Consider the following 20 crystals of space group P-3m1. Their Debye temperature and maximum zone-centre phonon frequency without LO shift were calculated using UPET 0.3.1 at the PET-OMat-S level, and the results are given in the table. The mean atomic mass listed here is fixed by the formula and is not part of the computed data.

```
crystal,elastic Debye temperature (K),mean atomic mass (u),"max. phonon at Γ, no LO shift (cm⁻¹)"
InAuSn2,101.36,137.3,126.5
ZrPdTe4,155.51,118.0,217.5
Ni2CuAuSn2,168.62,102.6,188.2
NbMnBi2,181.21,141.5,170.8
NiPdBi2,200.74,145.8,197.6
Ta2NbGe3,257.16,112.1,243.1
MgSn2Se2S,257.51,75.3,243.7
Fe3Co4Ni2Ge3,262.31,61.5,238.0
BaCaLi2Sb2,265.17,72.5,346.6
NiAg,268.90,83.3,252.7
NiPd5,278.42,98.5,244.0
Co2NiRu3,293.24,80.0,253.8
CrFeSb2,337.96,87.8,226.2
Zr2PC,495.31,56.4,498.0
MnCo6,496.28,58.4,273.7
HfWN2,521.62,97.6,509.0
Hf2VO6,544.94,56.0,598.7
Zr2VN3,634.26,45.9,516.4
Hf3Ti3Al6C10,697.09,43.7,840.7
TiCrN2,768.89,32.0,570.4
```

The maximum zone-centre phonon frequency without LO shift and the Debye temperature broadly rise together: the crystals with a higher maximum zone-centre phonon frequency without LO shift are, for the most part, those with a higher Debye temperature. Compare BaCaLi2Sb2 with CrFeSb2: BaCaLi2Sb2 has the higher maximum zone-centre phonon frequency without LO shift, 346.6 cm⁻¹ as against 226.2 cm⁻¹, and yet its Debye temperature (265.17 K) is lower than that of CrFeSb2 (337.96 K). Averaged over the 3 crystals that contain nitrogen, the Debye temperature comes to 641.59 K, compared with 309.51 K for the rest.